Cadmium-doped crystals and their substitution energy and distance to the site's neighbours

Let's start with the table. It has 13 cadmium-doped crystals, and the substitution energy and distance to the site's neighbours for each come from calculations with PBEsol in the unnamed code.

```
crystal    crystal structure                      defect  substitution energy (eV)  mean distance to neighbours (Å)
Al2Ru                 I4/mmm  Cd-doped, cell of 48 atoms                     1.938                           2.8383
AlNi               CsCl type  Cd-doped, cell of 32 atoms                     2.533                           2.6298
AlRu               CsCl type  Cd-doped, cell of 32 atoms                     0.928                           2.7125
WSi2                  I4/mmm  Cd-doped, cell of 48 atoms                     4.816                           2.7098
W                        bcc  Cd-doped, cell of 32 atoms                     2.062                           2.7943
GaInSb2                  R3m  Cd-doped, cell of 32 atoms                     0.345                           2.7402
CoSi2               fluorite  Cd-doped, cell of 48 atoms                     3.815                           2.5793
NbN                NiAs type  Cd-doped, cell of 36 atoms                     4.706                           2.3155
GaAlAs2                 P3m1  Cd-doped, cell of 48 atoms                     1.136                           2.5682
InAgS2                 I-42d  Cd-doped, cell of 32 atoms                     0.861                           2.5089
GaIn2AsP2                 Cm  Cd-doped, cell of 36 atoms                     0.815                           2.5426
FeNi3             Cu3Au type  Cd-doped, cell of 32 atoms                     1.356                           2.5667
FeCo               CsCl type  Cd-doped, cell of 32 atoms                     1.048                           2.5422
```

For substitution energy, the two ends are Cd-doped WSi2 at 4.816 eV and Cd-doped GaInSb2 at 0.345 eV. Knowing the distance to the site's neighbours of a crystal in this table doesn't really tell you much about its substitution energy. If you look at Cd-doped AlRu and Cd-doped WSi2, the distance to the site's neighbours is close, 2.7125 Å versus 2.7098 Å, but the substitution energy is 0.928 eV versus 4.816 eV, which is a clear difference. These are neutral defects. Their energies are given for exchanging atoms with the pure elements.